**Calculated volume per atom and density for crystals of three elements**

We calculated the volume per atom and density of 15 crystals of three elements with PBE, using VASP 6.6.1, and collect the values below. The mean atomic mass listed here is derived from the formula rather than calculated.

| crystal | volume per atom (Å³) | density (g/cm³) | mean atomic mass (u) |
|---|---|---|---|
| CsBa3C3 (Pm-3m) | 34.7 | 3.97 | 83 |
| Sn4Se3S (I4/mmm) | 27.2 | 5.68 | 93 |
| Zr2SeS2 (I4/mmm) | 21.2 | 5.10 | 65 |
| CuAgS2 (P3m1) | 20.1 | 4.86 | 59 |
| AlB2As3 (P4/mmm) | 19.4 | 3.91 | 46 |
| SrOs4As12 (Im-3) | 19.1 | 8.96 | 103 |
| La3AlN4 (Pm) | 18.8 | 5.52 | 62 |
| LuSc2N3 (P4/mmm) | 17.8 | 4.78 | 51 |
| TaW2Ge3 (P-4m2) | 17.4 | 12.21 | 128 |
| Ba3TaH9 (P-3m1) | 16.2 | 4.74 | 46 |
| HfAl3N (Pm-3m) | 14.6 | 6.22 | 55 |
| ScZnF2 (P4/mmm) | 14.1 | 4.37 | 37 |
| Al3RuN (P4mm) | 14.1 | 4.62 | 39 |
| Zr2PdN4 (I4/mmm) | 11.9 | 6.86 | 49 |
| HfB5C2 (P6mm) | 9.9 | 5.37 | 32 |

CsBa3C3 reaches the largest volume per atom in the table (34.7 Å³), while HfB5C2 has the smallest (9.9 Å³). As the mean atomic mass grows, the volume per atom tends to grow with it, though not in every case.

An exception appears between TaW2Ge3 (mean atomic mass 128 u, volume per atom 17.4 Å³) and CuAgS2 (mean atomic mass 59 u, volume per atom 20.1 Å³). The mean atomic mass is higher for TaW2Ge3, but its volume per atom is smaller. HfAl3N and AlB2As3 do not follow the tendency either. HfAl3N reaches the higher mean atomic mass of the two (55 u against 46 u), yet its volume per atom (14.6 Å³) is smaller than that of AlB2As3 (19.4 Å³).